**Mean nearest-neighbour distance and effective hole mass of crystals that contain aluminium**

For 8 crystals that contain aluminium we calculated the mean nearest-neighbour distance and effective hole mass with r2SCAN+rVV10 in the unnamed plane-wave code, and the table collects those values. Keep in mind that the mean atomic mass comes from the formula, not from the calculations.

| crystal | structure | mean nearest-neighbour distance (Å) | mean atomic mass (u) | hole mass (mₑ) |
|---|---|---|---|---|
| YAl2N3 | P-3m1 | 2.14 | 30.8 | 0.4 |
| AlGa2N3 | Fmm2 | 1.82 | 34.7 | 1.0 |
| Ga3AlN4 | P3m1 | 1.92 | 36.5 | 0.6 |
| Al2AsP | P3m1 | 2.39 | 40.0 | 0.4 |
| Al5As3P2 | R3m | 2.40 | 42.2 | 0.3 |
| Y6AlN7 | C2/m | 2.32 | 47.0 | 0.4 |
| Al3SbAsP | Imm2 | 2.46 | 51.4 | 0.3 |
| Al4Si4Te3S | Pm | 2.45 | 52.9 | 0.5 |

The 3 crystals that contain phosphorus have a mean effective hole mass of 0.3 mₑ, and the rest have one of 0.6 mₑ. There's a tendency here in the other direction. Where the effective hole mass is larger, the mean nearest-neighbour distance is usually smaller. Against the trend, Al4Si4Te3S has a larger effective hole mass than YAl2N3, 0.5 mₑ against 0.4 mₑ, and a mean nearest-neighbour distance that is larger, 2.45 Å against 2.14 Å.